# Computed values: work function, surface energy and density of states near the Fermi level of films that contain carbon

The table covers 13 films that contain carbon. Its columns give the work function, surface energy and density of states near the Fermi level. Every value comes from a calculation with PBEsol in VASP 6.6.1.

```
crystal          crystal structure    film  work function (eV)  surface energy (J/m²)  DOS within 0.2 eV of the Fermi level (states/eV per atom)
Zr6CN5(010)                   Cmmm  20.6 Å                 2.4                   1.45                                                       0.28
Zr3Hf2C2N3(010)               Immm   6.8 Å                 2.7                   1.72                                                       0.24
ZrNb2CN2(001)               I4/mmm   6.7 Å                 2.8                   1.39                                                       0.33
HfNb2CN2(001)                 Immm  18.8 Å                 3.3                   2.32                                                       0.42
Nb2CrCN2(001)                 Immm   4.6 Å                 3.8                   2.32                                                       0.56
Hf4NbC5(110)                I4/mmm   9.1 Å                 3.9                   1.88                                                       0.21
TaMoCN(11-20)                P-6m2   7.3 Å                 4.0                   2.91                                                       0.51
Nb2CN(11-20)                 P-6m2   7.4 Å                 4.0                   3.01                                                       0.72
Ta2CN(100)                    Imm2   7.4 Å                 4.4                   3.14                                                       0.57
Zr3CN(0001)                    R-3   5.3 Å                 4.5                   2.97                                                       0.78
Ta2SeC(010)                   Imm2   9.7 Å                 4.6                   2.30                                                       0.57
Si3C(11-20)                    R3m  13.2 Å                 4.7                   0.87                                                       0.25
Co2C(100)                     Pnnm  10.7 Å                 4.8                   2.82                                                       1.19
```

In most pairs of crystals, the one with the higher surface energy also has the higher density of states near the Fermi level. Ta2CN(100) and Co2C(100) break the tendency. With 3.14 J/m², the surface energy of Ta2CN(100) is higher than the 2.82 J/m² of Co2C(100). Its density of states near the Fermi level, 0.57 states/eV per atom, is lower than the 1.19 states/eV per atom of Co2C(100). The density of states near the Fermi level ranges from 0.21 states/eV per atom for Hf4NbC5(110) to 1.19 states/eV per atom for Co2C(100). The mean density of states near the Fermi level is 0.29 states/eV per atom for the 3 crystals that contain hafnium. It is 0.58 states/eV per atom for the remaining ones.